This table holds the mean nearest-neighbour distance and density of 14 crystals of space group Pmma that contain germanium, calculated with MACE-MPA-0 in MACE 0.3.16. Mean atomic mass is taken from the formula and is not an output of the runs.

```
crystal    mean nearest-neighbour distance (Å)  mean atomic mass (u)  density (g/cm³)
SiGeO4                                    1.65                  27.5            2.374
SrCaGe2O6                                 2.06                  36.9            5.490
Si3Ge                                     2.38                  39.2            3.094
GeSnO4                                    1.95                  42.6            5.607
ZnCdGeO4                                  1.98                  44.9            6.096
ZnGeSnO4                                  2.07                  45.8            5.637
WGeO5                                     1.91                  48.1            7.030
SiGe                                      2.39                  50.4            3.856
LaGeNO2                                   2.07                  51.5            7.149
Co3PdSiGe                                 2.38                  64.0            8.632
Co2CuGe2                                  2.41                  65.3            8.431
Sr6SiGeO2                                 2.67                  65.8            4.259
HfTiGe2                                   2.69                  92.9            8.786
ZrPtGe2                                   2.68                 107.9           10.104
```

I get the highest density for ZrPtGe2, at 10.104 g/cm³, and the lowest density for SiGeO4, at 2.374 g/cm³. Sorting by mean atomic mass roughly sorts by density too, since higher mean atomic masses tend to come with higher densities. I note Sr6SiGeO2 against WGeO5 as an exception: the mean atomic mass is 65.8 u vs. 48.1 u, so the mean atomic mass of Sr6SiGeO2 is higher, while its density, 4.259 g/cm³, is lower than the 7.030 g/cm³ I get for WGeO5. I checked why Sr6SiGeO2 falls behind WGeO5 in density when its atoms are heavier. The volume per atom is 25.7 Å³ for Sr6SiGeO2 and 11.4 Å³ for WGeO5, and density is mass over volume per atom, so the extra room settles it. The 5 crystals that contain silicon have a mean density of 4.443 g/cm³, the others one of 7.148 g/cm³. Similar mean atomic mass does not mean similar density here: Co2CuGe2 (65.3 u, 8.431 g/cm³) and Sr6SiGeO2 (65.8 u, 4.259 g/cm³).